# Calculated Fermi velocity, formation energy and volume per atom of crystals of space group P3m1 that contain carbon

The table below lists the Fermi velocity, formation energy and volume per atom of 10 crystals of space group P3m1 that contain carbon, all calculated with LDA in VASP. Because LDA usually gives slightly smaller volumes than measured, the densities obtained with it are slightly too high.

| crystal | mean Fermi velocity (×10⁵ m/s) | formation energy (eV/atom) | volume per atom (Å³) |
|---|---|---|---|
| HfTaCN | 3.27 | -0.9635 | 11.334 |
| HfMoAsC | 3.40 | -0.3853 | 13.899 |
| TaVC | 2.56 | -0.5197 | 11.977 |
| SrSiCO | 1.52 | -0.0737 | 16.564 |
| Si3C | 5.61 | 0.2863 | 14.301 |
| Mo2GeC | 1.56 | 0.4152 | 14.460 |
| HfMoPC | 3.31 | -0.5633 | 13.219 |
| Nb2GeC | 2.73 | 0.2077 | 16.341 |
| BaSiCO | 2.37 | -0.0026 | 17.581 |
| HfMoCO | 2.48 | -1.2129 | 10.944 |

The largest volume per atom in the table belongs to BaSiCO (17.581 Å³), and the smallest to HfMoCO (10.944 Å³). On the whole, the volume per atom is larger where the formation energy is higher, although the trend is not strict. An example of an exception is provided by Si3C and SrSiCO. The formation energy is higher for Si3C (0.2863 eV/atom) than for SrSiCO (-0.0737 eV/atom), but the volume per atom is smaller for Si3C, at 14.301 Å³ against 16.564 Å³.